Table of defect formation energy, maximum shift of a host atom and outward shift of the neighbours for point defects in crystals that contain germanium

Here we give the defect formation energy, maximum shift of a host atom and outward shift of the neighbours of 14 point defects in crystals that contain germanium. The values come from PET-OMat-S calculations in UPET 0.3.1.

```
crystal	crystal structure	defect	defect formation energy (eV)	max. shift of a host atom (Å)	mean outward shift of neighbours (Å)
Si5Ge2C3	Imm2	Ge-on-Si antisite (site 3 of 3), cell of 30 atoms	0.603	0.1	0.07
Si3Ge2Sn	P3m1	Ge-on-Si antisite (next to 1 Ge and 3 Sn), cell of 24 atoms	-0.058	0.0	0.04
Si3Ge4C	P3m1	Ge-on-Si antisite (site 3 of 3), cell of 32 atoms	0.054	0.0	0.04
Ge7Te6Se	R3	Ge vacancy (site 3 of 3), cell of 27 atoms	0.355	0.3	0.03
ThRu2Ge2	I4/mmm	Ru-on-Th antisite, cell of 25 atoms	4.789	0.2	0.01
Mn2CoGe	F-43m	Mn-on-Ge antisite, cell of 32 atoms	0.839	0.1	-0.04
Si3Ge3N8	P-6	N vacancy (next to 1 Ge and 2 Si), cell of 27 atoms	3.937	0.2	-0.05
Ti3NbSi3Ge	Pm	Si vacancy (site 2 of 3), cell of 31 atoms	2.049	0.2	-0.05
GeBi2Te4	–	Te vacancy (next to 3 Bi), sheet, cell of 27 atoms	1.287	0.2	-0.11
Ge7C	R3m	C vacancy, −1.6% biaxial strain in the (111) plane, cell of 31 atoms	2.053	0.2	-0.16
Si6Ge3Sn	R3m	Si vacancy (site 4 of 6), cell of 29 atoms	2.806	0.3	-0.19
Si3Ge7	R3m	Si vacancy (site 1 of 3), cell of 29 atoms	2.765	0.4	-0.23
YCo2Ge2	I4/mmm	Co vacancy, cell of 24 atoms	0.709	0.3	-0.27
Si3Ge	P3m1	Ge vacancy, −1.5% biaxial strain in the (0001) plane, cell of 35 atoms	3.194	0.5	-0.41
```

The outward shift of the neighbours is largest for the Ge-on-Si antisite in Si5Ge2C3 (0.07 Å) and smallest for the Ge vacancy in Si3Ge (-0.41 Å). The outward shift of the neighbours and the maximum shift of a host atom tend to move in opposite ways. A larger outward shift of the neighbours usually comes with a smaller maximum shift of a host atom. Among the departures from this tendency is the Ge vacancy in Ge7Te6Se. Its outward shift of the neighbours of 0.03 Å exceeds the -0.11 Å of the Te vacancy in GeBi2Te4, whereas its maximum shift of a host atom (0.3 Å) is larger than the 0.2 Å found for the Te vacancy in GeBi2Te4. All defects here carry no charge. The energies assume that atoms are exchanged with the pure elements.